# A look at Poisson's ratio and shear modulus in crystals that contain aluminium

Calculations with PET-MAD-S 1.6 in UPET 0.3.1 give the Poisson's ratio and shear modulus of 13 crystals that contain aluminium, collected in the table below.

```
crystal             Poisson's ratio  shear modulus (GPa)
Hf3AlC (Cmcm)                0.2170                 87.7
Al4CoRu3 (Im-3m)             0.2528                121.4
AlInAg2Te4 (I-4)             0.3531                 14.0
Al4RhRu3 (Im-3m)             0.2596                114.6
Al5Sb2As3 (Imm2)             0.2571                 34.6
Sc6Al3InN10 (Pm)             0.2114                152.4
AlGaS3 (Cc)                  0.2222                 25.3
Al3Ga3Ag2 (P-4m2)            0.4290                 12.3
LiAl2AgSe4 (I-4)             0.3124                 19.6
CaAlAs (P3m1)                0.2455                 30.9
SrAl3Ge3Pb2H3 (R3)           0.2330                 25.5
Sc2Al3InN6 (C2/m)            0.1978                165.8
AlInBiAs (Pmm2)              0.2857                 25.0
```

As a rule, the shear modulus falls as the Poisson's ratio rises in this table. Al4RhRu3 and AlGaS3 go against this tendency. Al4RhRu3 has the higher Poisson's ratio (0.2596 against 0.2222), yet its shear modulus is higher than that of AlGaS3: 114.6 GPa compared with 25.3 GPa.